# Crystals that contain tantalum: volume per atom and formation energy

Calculations with SevenNet-0 in SevenNet supply the volume per atom and formation energy of 14 crystals that contain tantalum, which the following table sets side by side. We take the mean atomic mass straight from each formula rather than from the calculations.

| crystal | volume per atom (Å³) | formation energy (eV/atom) | mean atomic mass (u) |
|---|---|---|---|
| ZrTaNbO6 (P3m1) | 10.769 | -2.6976 | 51.23 |
| TaNbO4 (Cmmm) | 12.139 | -2.5581 | 56.31 |
| K2Li8TaNbO10 (P1) | 11.402 | -2.2624 | 25.80 |
| Zr2TaNbN4 (Pmm2) | 11.523 | -1.3745 | 64.04 |
| Hf2TaNb2N5 (Imm2) | 11.346 | -1.2975 | 79.38 |
| TaNbN2 (Amm2) | 11.023 | -1.0158 | 75.47 |
| TaNbVN3 (P-6) | 10.966 | -0.8578 | 61.14 |
| TiTa5Si3C3 (Cm) | 13.919 | -0.5225 | 89.41 |
| TaSi2 (P6_222) | 14.678 | -0.4826 | 79.04 |
| Ta3NbSe10 (Pmm2) | 26.743 | -0.4486 | 101.82 |
| TaNbCr4 (F-43m) | 13.995 | -0.1973 | 80.31 |
| TaRu (R-3m) | 16.544 | -0.1348 | 141.01 |
| TaMnZnAl9 (P-6m2) | 16.324 | -0.1142 | 45.34 |
| TaSi5Ge2C4 (P3m1) | 13.713 | 0.1004 | 42.89 |

- The highest formation energy belongs to TaSi5Ge2C4 (0.1004 eV/atom) and the lowest to ZrTaNbO6 (-2.6976 eV/atom).
- Where the volume per atom is larger, the formation energy tends to be higher too.
- Compare TaNbO4 with TaNbVN3. The volume per atom is larger for TaNbO4, 12.139 Å³ against 10.966 Å³, and still the formation energy of TaNbO4 is lower: -2.5581 eV/atom against -0.8578 eV/atom.
- Similar volumes per atom do not guarantee similar formation energies. ZrTaNbO6 has 10.769 Å³ and -2.6976 eV/atom, while TaNbVN3 has 10.966 Å³ and -0.8578 eV/atom.
- The mean formation energy reaches -2.5060 eV/atom in the 3 crystals that contain oxygen and -0.5768 eV/atom in the remaining crystals.